### Beryllium-doped crystals: change in volume per atom and distance to the site's neighbours

This data set lists the change in volume per atom and distance to the site's neighbours of 14 beryllium-doped crystals, all calculated with r2SCAN in the unnamed code.

```
crystal       crystal structure                      defect  change in volume (%)  mean distance to neighbours (Å)
BSb                 zinc blende  Be-doped, cell of 32 atoms                 1.133                            2.340
InB2N3                   Cmc2_1  Be-doped, cell of 48 atoms                 0.918                            1.764
NiSi2                  fluorite  Be-doped, cell of 24 atoms                 0.460                            2.332
InCuSe2                   I-42d  Be-doped, cell of 32 atoms                -0.166                            2.273
SiC                      P6_3mc  Be-doped, cell of 48 atoms                -0.206                            1.916
Pt                          fcc  Be-doped, cell of 36 atoms                -0.928                            2.718
Al5Ga2Sb2As5                R3m  Be-doped, cell of 42 atoms                -1.399                            2.377
ZnTe                zinc blende  Be-doped, cell of 32 atoms                -1.400                            2.488
Si                         Cmcm  Be-doped, cell of 36 atoms                -1.442                            2.235
GaCuSe2                   I-42d  Be-doped, cell of 40 atoms                -1.538                            2.260
GaN                    wurtzite  Be-doped, cell of 36 atoms                -1.797                            1.820
Ga3In2Sb5                    C2  Be-doped, cell of 30 atoms                -1.873                            2.479
MgGeP2                    I-42d  Be-doped, cell of 40 atoms                -2.103                            2.271
MgO2                       Pa-3  Be-doped, cell of 48 atoms                -2.117                            1.904
```

Be-doped Pt has the largest distance to the site's neighbours in this set, 2.718 Å, while Be-doped InB2N3 has the smallest, 1.764 Å. In this table, the change in volume per atom and the distance to the site's neighbours show no clear relation to each other.